Calculation setup: SevenNet-0, code SevenNet. The table gives lattice parameter a, density and formation energy for 7 crystals of space group I-42m that contain sulfur.

| crystal | a (Å) | density (g/cm³) | formation energy (eV/atom) |
|---|---|---|---|
| ZrHf2TiS8 | 6.1714 | 5.2 | −1.321 |
| Mg2GaCuS4 | 5.5360 | 3.1 | −0.981 |
| Zn2GaAgS4 | 5.5997 | 4.3 | −0.650 |
| Cu2HgSnS4 | 5.6497 | 5.4 | −0.302 |
| MnCu2SnS4 | 5.5427 | 4.3 | −0.426 |
| Zn2GaCuS4 | 5.4144 | 4.1 | −0.693 |
| ZnCu2PbS4 | 5.5903 | 5.2 | −0.364 |

- The largest lattice parameter a in the table belongs to ZrHf2TiS8 (6.1714 Å), the smallest to Zn2GaCuS4 (5.4144 Å).
- There is a positive tendency between lattice parameter a and density. Where the lattice parameter a is larger, the density is mostly higher too.
- Compare ZrHf2TiS8 with Cu2HgSnS4: lattice parameter a 6.1714 Å against 5.6497 Å, so ZrHf2TiS8 has the larger lattice parameter a. Its density, 5.2 g/cm³, is still lower than the 5.4 g/cm³ of Cu2HgSnS4.